## Table of Young's modulus, maximum zone-centre phonon frequency without LO shift and longitudinal speed of sound for crystals of three elements

We look at 6 crystals of three elements in this table. The Young's modulus, maximum zone-centre phonon frequency without LO shift and longitudinal speed of sound were calculated with MACE-MPA-0, using MACE 0.3.16.

```
crystal    structure  Young's modulus (GPa)  max. phonon at Γ, no LO shift (cm⁻¹)  longitudinal speed of sound (km/s)
GaPO4            I-4                     48                                  1008                                 4.3
Al4SbAs3       P-43m                     80                                   328                                 5.4
ScHfSi      P6_3/mmc                    136                                   308                                 4.9
Al2CoPt3        P4mm                    136                                   267                                 4.2
Ni3Au2Sb2         Cm                     80                                   196                                 3.5
Cd2SeS        P4/mmm                     76                                   188                                 4.1
```

Of all crystals here, GaPO4 has the highest maximum zone-centre phonon frequency without LO shift: 1008 cm⁻¹. Cd2SeS has the lowest maximum zone-centre phonon frequency without LO shift: 188 cm⁻¹. In most cases a higher longitudinal speed of sound goes with a higher maximum zone-centre phonon frequency without LO shift. The tendency does not always hold. For Al4SbAs3 the longitudinal speed of sound is 5.4 km/s, for GaPO4 it is 4.3 km/s. The maximum zone-centre phonon frequency without LO shift of Al4SbAs3 is 328 cm⁻¹, which is lower than the 1008 cm⁻¹ of GaPO4.